Crystals of space group Pmmn: density and effective electron mass

The table below lists the density and effective electron mass of 6 crystals of space group Pmmn. All values were calculated with r2SCAN in the unnamed code.

\begin{tabular}{lrr}
\hline
crystal & density (g/cm³) & electron mass (mₑ) \\
\hline
ZrTiS4 & 3.2 & 1.23 \\
ZrTiSe4 & 4.7 & 1.26 \\
MgCo2O4 & 5.2 & 1.14 \\
BaSrO4 & 5.2 & 0.59 \\
ZrTiO4 & 5.3 & 1.02 \\
Ta2O5 & 7.6 & 0.48 \\
\hline
\end{tabular}

The highest density in the table belongs to Ta2O5, at 7.6 g/cm³. At the other end, ZrTiS4 has the lowest density, at 3.2 g/cm³. By and large, the density and the effective electron mass move in opposite directions here: where the density is higher, the effective electron mass is usually smaller. There are exceptions, ZrTiSe4 among them. Its density (4.7 g/cm³) is higher than that of ZrTiS4 (3.2 g/cm³), while its effective electron mass (1.26 mₑ) is larger than that of ZrTiS4 (1.23 mₑ). Among these crystals, 3 contain zirconium. Their mean density is 4.4 g/cm³, while the rest have a mean density of 6.0 g/cm³. With a density of 5.2 g/cm³, BaSrO4 is close to ZrTiO4 at 5.3 g/cm³. Their effective electron masses are not close, though, at 0.59 mₑ and 1.02 mₑ. The series ZrTiO4 5.3 g/cm³, ZrTiS4 3.2 g/cm³, ZrTiSe4 4.7 g/cm³ replaces one element by the next one down its group each time. The density does not change in one direction throughout.